# Table of shear modulus, minimum optical phonon frequency and maximum zone-centre phonon frequency without LO shift for crystals of space group Pm that contain carbon

Here we compare 13 crystals of space group Pm that contain carbon. For each one the table gives the shear modulus, minimum optical phonon frequency and maximum zone-centre phonon frequency without LO shift. The values come from PET-OMat-S calculations in UPET 0.3.1.

| crystal | shear modulus (GPa) | min. optical phonon at Γ (cm⁻¹) | max. phonon at Γ, no LO shift (cm⁻¹) |
|---|---|---|---|
| Si5Sn2C | 42.8 | 68.4 | 668.00 |
| Si3GeC2 | 91.2 | 87.5 | 774.09 |
| GePb3C2 | 30.5 | 31.0 | 465.47 |
| Si8GeC7 | 144.2 | 118.0 | 844.52 |
| Si5Ge3PbC3 | 38.7 | 37.4 | 801.44 |
| Ti3CrCN3 | 168.5 | 230.5 | 690.16 |
| ZrSiC2 | 125.4 | 96.6 | 881.03 |
| GeSn3C2 | 46.2 | 43.5 | 547.47 |
| CrW3CN3 | 159.1 | 136.9 | 723.73 |
| TaSiC2 | 72.1 | 53.9 | 780.12 |
| Si3Sn5C4 | 51.9 | 62.3 | 868.85 |
| Si4GeSn2C5 | 100.7 | 100.8 | 798.17 |
| Hf2Nb2CN3 | 146.8 | 109.7 | 682.04 |

At the top of the shear modulus scale stands Ti3CrCN3, with 168.5 GPa. At the bottom stands GePb3C2, with 30.5 GPa. Crystals with a higher shear modulus mostly have a higher minimum optical phonon frequency as well. An exception is TaSiC2 against Si5Sn2C: TaSiC2 has the higher shear modulus of the two (72.1 GPa against 42.8 GPa), yet its minimum optical phonon frequency of 53.9 cm⁻¹ is lower than that of Si5Sn2C (68.4 cm⁻¹). The mean shear modulus is 158.1 GPa for the 3 crystals that contain nitrogen and 74.4 GPa for all others.